For 12 crystals that contain caesium, the band gaps were calculated with LDA using VASP 6.6.1 and are given below. The structures used here were obtained from an earlier relaxation with PBEsol. The mean atomic mass is not a calculated result but follows from the chemical formula.

<table>
<tr><th>crystal</th><th>mean atomic mass (u)</th><th>band gap (eV)</th></tr>
<tr><td>CsCuBrCl2 (Cmcm)</td><td>69</td><td>0.00</td></tr>
<tr><td>Cs2InAgCl6 (Fm-3m)</td><td>70</td><td>0.69</td></tr>
<tr><td>CsKPbO3 (P2_1/m)</td><td>71</td><td>1.31</td></tr>
<tr><td>CsMnP (P4/nmm)</td><td>73</td><td>0.00</td></tr>
<tr><td>Cs4ZnCl6 (Im-3m)</td><td>74</td><td>3.64</td></tr>
<tr><td>CsTiBr3 (P6_3/mmc)</td><td>84</td><td>0.00</td></tr>
<tr><td>Cs2GeSnBr6 (P4/m)</td><td>94</td><td>0.22</td></tr>
<tr><td>CsRbSiI5Br (Imm2)</td><td>107</td><td>0.00</td></tr>
<tr><td>CsPbBr2Cl (P4/mmm)</td><td>107</td><td>1.38</td></tr>
<tr><td>CsPbBr3 (cubic perovskite)</td><td>116</td><td>1.35</td></tr>
<tr><td>CsI3 (Pnma)</td><td>128</td><td>1.75</td></tr>
<tr><td>CsHfSb (P4/nmm)</td><td>144</td><td>0.00</td></tr>
</table>

Knowing the mean atomic mass of a crystal in this table says little about its band gap. A nearly equal mean atomic mass does not imply a similar band gap: CsMnP and Cs4ZnCl6 show 73 u and 74 u, but 0.00 eV and 3.64 eV.

Band gaps calculated with LDA are usually smaller than measured values.